## Computed maximum gap near the Fermi level and maximum atomic spin moment of selected point defects in crystals that contain zirconium

The table below gives the maximum gap near the Fermi level and maximum atomic spin moment of 7 point defects in crystals that contain zirconium, all calculated with r2SCAN in VASP 6.6.1.

```
crystal,crystal structure,defect,max. gap near the Fermi level (eV),max. spin moment of an atom (μB)
Ba2ZrO4,I4/mmm,"V-doped, cell of 35 atoms",1.37,0.964
ZrHfTiGeO8,I-4,"Cu interstitial, cell of 25 atoms",1.37,0.791
Mg2Zr3O8,P6_3mc,"Zr vacancy, cell of 25 atoms",2.40,0.676
ZrHfO4,I-4m2,"Zr vacancy, cell of 29 atoms",3.31,0.621
NaLaZr2O6,Imm2,"N-doped, cell of 30 atoms",1.92,0.559
Zr3TiO8,P-43m,3.12% N,3.09,0.424
ZrGeO4,P4/nbm,"F interstitial, cell of 25 atoms",4.11,0.067
```

On the whole, the maximum gap near the Fermi level is smaller where the maximum atomic spin moment is larger. One exception is the Zr vacancy in Mg2Zr3O8: its maximum atomic spin moment of 0.676 μB is larger than the 0.559 μB of N-doped NaLaZr2O6, but its maximum gap near the Fermi level, 2.40 eV, is larger than that of N-doped NaLaZr2O6, 1.92 eV. In this table the largest maximum atomic spin moment belongs to V-doped Ba2ZrO4 (0.964 μB) and the smallest to the F interstitial in ZrGeO4 (0.067 μB).